# Calculated degree of spin polarisation near the Fermi level, density of states near the Fermi level and maximum atomic spin moment of crystals of four elements

For 14 crystals of four elements, the degree of spin polarisation near the Fermi level, density of states near the Fermi level and maximum atomic spin moment were calculated with revPBE, using SIESTA 5.4.2, and the results are collected in the following table. The geometries were not optimised in this step, having previously been relaxed with PBE.

\begin{tabular}{lrrrr}
\hline
crystal & structure & degree of spin polarisation (\%) & DOS within 0.2 eV of the Fermi level (states/eV per atom) & max. spin moment of an atom (μB) \\
\hline
Sc2Mn2N3Cl3 & P-6m2 & 65 & 0.17 & 4.0 \\
Ba2MnHgS4 & P4/mmm & 72 & 0.23 & 3.9 \\
Ba2MnCrO6 & P4/mmm & 100 & 0.45 & 3.0 \\
Mn3Zn2Cr3C2 & P4mm & 17 & 0.94 & 2.5 \\
Ti2FeSnC & P4/mmm & 4 & 0.96 & 2.1 \\
Mn2FeSnC & P4/mmm & 20 & 0.84 & 1.6 \\
Cr2FeSnC & P4/mmm & 41 & 0.82 & 1.6 \\
FeCo2SnC & P4/mmm & 4 & 0.66 & 1.5 \\
Co2Ru4WMo & P-6m2 & 0 & 1.12 & 1.4 \\
Sr2HfRuO6 & I4/m & 99 & 0.28 & 1.3 \\
VInSnC & P3m1 & 23 & 0.77 & 1.2 \\
Ba2CaOsO6 & Fm-3m & 81 & 0.49 & 1.1 \\
VGaSnC & P3m1 & 24 & 0.56 & 0.4 \\
BaSrRu2O6 & Amm2 & 9 & 0.61 & 0.4 \\
\hline
\end{tabular}

A similar degree of spin polarisation near the Fermi level does not guarantee a similar maximum atomic spin moment: Ba2MnCrO6 and Sr2HfRuO6, at 100 % and 99 %, have a maximum atomic spin moment of 3.0 μB and 1.3 μB respectively. No clear relation between the degree of spin polarisation near the Fermi level and the maximum atomic spin moment is evident in this table. Separating out the 5 crystals that contain manganese gives a mean maximum atomic spin moment of 3.0 μB for this group and 1.2 μB for the others.